## Electron affinity, mean nearest-neighbour distance and minimum direct gap for a set of films with (001) faces

This table holds 9 films with (001) faces. Each row gives the electron affinity, mean nearest-neighbour distance and minimum direct gap, calculated with PBEsol in GPAW.

| crystal | crystal structure | film | electron affinity (eV) | mean nearest-neighbour distance (Å) | minimum direct gap (eV) |
|---|---|---|---|---|---|
| RbBr(001) | – | 10 Å, Rb at the surface | 1.575 | 3.40 | 4.278 |
| KCl(001) | – | 12 Å, K at the surface | 1.211 | 3.10 | 5.040 |
| CaS(001) | rock salt | 8.5 Å | 2.451 | 2.79 | 2.389 |
| MgS(001) | – | 10 Å, Mg at the surface | 2.704 | 2.54 | 3.160 |
| NaF(001) | rock salt | 13.9 Å | 1.022 | 2.31 | 5.798 |
| Zr3S2O4(001) | – | 8 Å, S at the surface | 5.243 | 2.13 | 1.628 |
| CaZnF4(001) | I4_1/a | 11.0 Å | 3.288 | 1.98 | 5.019 |
| SrWO4(001) | I4_1/a | 8.9 Å | 2.831 | 1.91 | 4.415 |
| HfGeO4(001) | I4_1/a | 7.9 Å | 4.037 | 1.84 | 3.779 |

The table shows a trend. The electron affinity is usually smaller in crystals whose mean nearest-neighbour distance is larger. NaF(001) has a mean nearest-neighbour distance of 2.31 Å and an electron affinity of 1.022 eV. RbBr(001) has a larger mean nearest-neighbour distance, 3.40 Å. Its electron affinity, 1.575 eV, is nonetheless larger. This pair goes against the trend. Group the crystals. Those that contain oxygen (3 of them) average 4.037 eV in electron affinity. The remaining ones average 2.042 eV. Zr3S2O4(001) has the largest electron affinity in the table, at 5.243 eV. NaF(001) has the smallest, at 1.022 eV.